For 6 films that contain nitrogen, the ionisation energy, electron affinity and band gap were calculated with vdW-DF in SIESTA. The results are listed in the table below. Before these calculations, the structures had been relaxed with a different method, PBE.

```
crystal,crystal structure,film,ionisation energy (eV),electron affinity (eV),band gap (eV)
AlBN2(11-20),P3m1,4.3 Å,5.038,3.143,1.9
GaN(110),zinc blende,8.0 Å,5.786,4.301,1.5
Si3N4(0001),P6_3/m,4.4 Å,5.889,4.678,1.2
Sn3N4(0001),P6_3/m,3.5 Å,6.059,4.869,1.2
Al2PN(11-20),R3m,8.7 Å,5.068,4.130,0.9
Al5As2N3(100),I-4m2,3.5 Å,3.747,3.368,0.4
```

The electron affinity is largest for Sn3N4(0001) (4.869 eV) and smallest for AlBN2(11-20) (3.143 eV). Sorted by electron affinity, the crystals fall roughly into the same order by ionisation energy. A larger electron affinity usually comes with a higher ionisation energy. Compare Al5As2N3(100) (electron affinity 3.368 eV, ionisation energy 3.747 eV) with AlBN2(11-20) (electron affinity 3.143 eV, ionisation energy 5.038 eV). The electron affinity is larger for Al5As2N3(100), but the ionisation energy is lower, contrary to the tendency.